### Mean nearest-neighbour distance, elastic constant C13 and elastic constant C12 of crystals of space group P-6m2 that contain germanium

We calculated the mean nearest-neighbour distance, elastic constant C13 and elastic constant C12 of 14 crystals of space group P-6m2 that contain germanium at the MACE-MPA-0 level with MACE. The values are listed in the table below. The mean atomic mass requires no calculation, being determined by the composition of each crystal.

| crystal | mean nearest-neighbour distance (Å) | C13 (GPa) | mean atomic mass (u) | C12 (GPa) |
|---|---|---|---|---|
| CdAu2Pt2Ge | 2.7253 | 105.5 | 161.5 | 140.7 |
| LuGaGe | 2.6391 | 50.3 | 105.8 | 67.3 |
| VPd4Ge | 2.5843 | 96.3 | 91.5 | 163.4 |
| Pt8SiGe3 | 2.5442 | 153.4 | 150.6 | 248.9 |
| Ge3Pb | 2.5404 | 28.8 | 106.3 | 36.8 |
| Ir4SiGe | 2.5216 | 235.7 | 144.9 | 447.8 |
| TiCo2Pt2Ge | 2.4962 | 115.7 | 104.8 | 477.2 |
| Ni2Pt2SiGe | 2.4658 | 151.1 | 101.4 | 216.6 |
| Ni4PtGe | 2.4305 | 104.9 | 83.7 | 213.2 |
| HfCo6Si3Ge3 | 2.3996 | 118.4 | 64.2 | 121.8 |
| Fe2SiGe | 2.3949 | 76.0 | 53.1 | 112.7 |
| ZrCo6Si3Ge3 | 2.3907 | 105.6 | 57.5 | 117.9 |
| Mn2Co2SiGe | 2.3806 | 59.3 | 54.7 | 137.7 |
| Na2GeSnO4 | 2.1423 | 32.2 | 37.7 | 161.2 |

In most cases, a crystal whose elastic constant C13 is higher also has an elastic constant C12 that is higher. HfCo6Si3Ge3 and VPd4Ge depart from this trend: HfCo6Si3Ge3 has the higher elastic constant C13 (118.4 GPa against 96.3 GPa), yet its elastic constant C12 is lower (121.8 GPa against 163.4 GPa). The elastic constant C12 ranges from 36.8 GPa for Ge3Pb to 477.2 GPa for TiCo2Pt2Ge.